# Computed band gaps of crystals that contain thallium

We consider 8 crystals that contain thallium. Their band gaps were computed in SIESTA 5.4.2 at the WC level and are listed below. Each structure had first been relaxed with a different method, r2SCAN. One column differs in kind. The mean atomic mass follows from the formula and is not a calculated result.

\begin{tabular}{lrrr}
\hline
crystal & structure & mean atomic mass (u) & band gap (eV) \\
\hline
TlSiP & R3m & 87.81 & 0.00 \\
CsKTl2O2 & P-1 & 102.13 & 1.25 \\
TlPbCl3 & Pnma & 103.59 & 2.79 \\
TlAg3Se2 & C2/m & 114.32 & 0.37 \\
TlPbBr3 & Pnma & 130.26 & 2.38 \\
In3Tl5Te4 & P3m1 & 156.40 & 0.00 \\
TlPbI3 & Pnma & 158.46 & 2.23 \\
Tl2Te & CdI2 type & 178.79 & 0.00 \\
\hline
\end{tabular}

In the series TlPbCl3 2.79 eV, TlPbBr3 2.38 eV, TlPbI3 2.23 eV, one element is replaced by the next one down its group. With each step, the band gap decreases. Here the mean atomic mass does not follow the band gap in any clear way. The mean band gap is 2.47 eV among the 3 crystals that contain lead. It is 0.32 eV among all other entries.